For this exercise, 15 crystals of three elements were calculated with r2SCAN in VASP, and the table gives their net spin moments per atom. These calculations start from structures that had already been relaxed with PBE+U. Keep in mind that the mean atomic mass needs no calculation of this kind, since the formula alone fixes it.

```
crystal    structure  mean atomic mass (u)  net moment per atom (μB)
CaV2O4          Pnma                    29                     0.000
KFe2F6          C2/c                    29                     0.000
Cs2Mn6O7    P4_2/mnm                    47                     0.000
SrCo3O4           P1                    41                     0.000
ZrMn2O4       P4_322                    38                     0.000
Ba2Co2O5        Ima2                    53                     0.063
Sr4Ni3F14      P-62m                    38                     0.095
Ni9Cu3O16      P-4m2                    35                     0.107
V2S3O10         C2/c                    24                     0.267
Cr3CoO7          R-3                    30                     0.273
NiCu2F5         C2/c                    35                     0.375
MnAg5O4       Pmn2_1                    66                     0.400
Mn3Cd2O8        C2/m                    40                     0.692
Cs4Mn2O5          Cm                    66                     0.727
Mn2AlO5         Cmcm                    27                     0.875
```

Averaged over the 6 crystals that contain manganese, the net spin moment per atom is 0.449 μB, against 0.131 μB for the remaining crystals. In this table, the mean atomic mass and the net spin moment per atom show no clear relation.